## Films with (100) faces that contain oxygen and their calculated work function and mean nearest-neighbour distance

PBE calculations with Quantum ESPRESSO 7.5 were performed for 7 films with (100) faces that contain oxygen, and the resulting work function and mean nearest-neighbour distance are given in the table.

```
crystal        crystal structure                     film  work function (eV)  mean nearest-neighbour distance (Å)
Si3SeO5(100)                   –  13 Å, Se at the surface                3.59                                 1.85
Si2SeO3(100)                   –   8 Å, Se at the surface                3.64                                 1.88
Ti3SeO5(100)                   –  14 Å, Se at the surface                5.55                                 1.99
PtIrO4(100)                 Cmmm                    6.4 Å                6.82                                 1.99
Mg3Zn2O5(100)               C2/m                    8.7 Å                5.07                                 2.00
La2CuO4(100)              I4/mmm                    6.0 Å                4.30                                 2.16
La2BiO2(100)              I4/mmm                    4.1 Å                3.53                                 2.52
```

For the crystals considered here, work function and mean nearest-neighbour distance vary largely independently of each other. With 6.82 eV, the work function of PtIrO4(100) is the largest in the set. The smallest work function, 3.53 eV, is calculated for La2BiO2(100). Similar work functions are obtained for Si3SeO5(100) and La2BiO2(100) (3.59 eV against 3.53 eV), whereas their mean nearest-neighbour distances are clearly distinct (1.85 Å against 2.52 Å).